What follows is a set of 18 films with (001) faces, with the density of states near the Fermi level and work function of each worked out by calculation with r2SCAN in GPAW 26.7.0. The crystal structures had already been relaxed with PBEsol before these calculations were made.

\begin{tabular}{lrrrr}
\hline
crystal & crystal structure & film & DOS within 0.2 eV of the Fermi level (states/eV per atom) & work function (eV) \\
\hline
YBi(001) & rock salt & 15.6 Å & 0.09 & 4.0 \\
AlPt(001) & – & 7 Å, Al at the surface & 0.29 & 4.6 \\
Si(001) & I4\_1/amd & 10.5 Å & 0.32 & 4.4 \\
NbGe2(001) & I4/mmm & 12.7 Å & 0.32 & 4.2 \\
NiPdSi2(001) & P2\_1/m & 17.5 Å & 0.34 & 4.7 \\
NbO2(001) & C2/m & 18.9 Å & 0.36 & 2.5 \\
PdSn4(001) & Ccce & 12.8 Å & 0.43 & 4.4 \\
ScS(001) & rock salt & 7.7 Å & 0.45 & 2.7 \\
WSi2(001) & – & 8 Å, Si at the surface & 0.46 & 4.6 \\
RhGe(001) & P2\_13 & 9.7 Å & 0.50 & 4.5 \\
TiSi2(001) & Fddd & 10.6 Å & 0.54 & 3.7 \\
Li(001) & fcc & 4.3 Å & 0.56 & 3.3 \\
Co(001) & – & 14 Å, Co at the surface & 0.65 & 4.4 \\
W2Mo5(001) & C2/m & 15.5 Å & 0.67 & 3.9 \\
MgAl2Cu(001) & Cmcm & 3.5 Å & 0.70 & 4.2 \\
IrO2(001) & rutile & 7.9 Å & 0.73 & 5.0 \\
Nb(001) & – & 10 Å, Nb at the surface & 0.91 & 3.6 \\
RuWMo(001) & – & 13 Å, Ru at the surface & 1.06 & 4.5 \\
\hline
\end{tabular}

RuWMo(001) has the highest density of states near the Fermi level in the table, 1.06 states/eV per atom, and YBi(001) the lowest density of states near the Fermi level, 0.09 states/eV per atom. Knowing the density of states near the Fermi level of a crystal in this table tells one little about its work function. If the table is split in two, the 3 crystals that contain tungsten average 0.73 states/eV per atom in density of states near the Fermi level, while the remaining ones average 0.48 states/eV per atom.